The table below lists the mean nearest-neighbour distance, minimum direct gap and longitudinal speed of sound of 15 crystals that contain germanium. All values were calculated with r2SCAN using the unnamed code.

| crystal | mean nearest-neighbour distance (Å) | minimum direct gap (eV) | longitudinal speed of sound (km/s) |
|---|---|---|---|
| Mg2SiGeO6 (R3) | 1.8468 | 5.780 | 9.012 |
| Si3Ge (P3m1) | 2.3706 | 1.007 | 7.534 |
| SiGePb2O8 (Cmm2) | 1.8873 | 0.280 | 6.180 |
| GeSn3O8 (C2/m) | 1.9610 | 1.762 | 7.256 |
| SiGe5 (P-3m1) | 2.4258 | 0.562 | 5.636 |
| GeC (wurtzite) | 1.9744 | 3.298 | 8.322 |
| Ti2GeSnO8 (Immm) | 1.9258 | 2.017 | 8.345 |
| ZrGeO4 (Cmmm) | 1.9356 | 1.986 | 8.220 |
| Si3Ge (P-4m2) | 2.3711 | 0.848 | 7.551 |
| GeSe (R3m) | 2.6245 | 0.658 | 3.402 |
| SiGe7 (Pmn2_1) | 2.4270 | 0.251 | 5.526 |
| GeSnO4 (P-42_1m) | 1.9194 | 1.848 | 7.580 |
| GeO2 (rutile) | 1.8772 | 2.514 | 8.500 |
| GeC (P3m1) | 1.9761 | 3.544 | 8.305 |
| ZnGeSb2 (I-42d) | 2.6370 | 0.152 | 4.144 |

Crystals with a higher longitudinal speed of sound tend to have a larger minimum direct gap as well. Comparison of SiGePb2O8 with GeSe shows a departure from this pattern. The longitudinal speed of sound of SiGePb2O8 is higher (6.180 km/s compared with 3.402 km/s), whereas its minimum direct gap is smaller (0.280 eV compared with 0.658 eV). Another deviation is observed for Ti2GeSnO8 and GeC (P3m1). Of the two, the higher longitudinal speed of sound belongs to Ti2GeSnO8, at 8.345 km/s against 8.305 km/s, whereas the minimum direct gap of Ti2GeSnO8 is smaller, at 2.017 eV against 3.544 eV.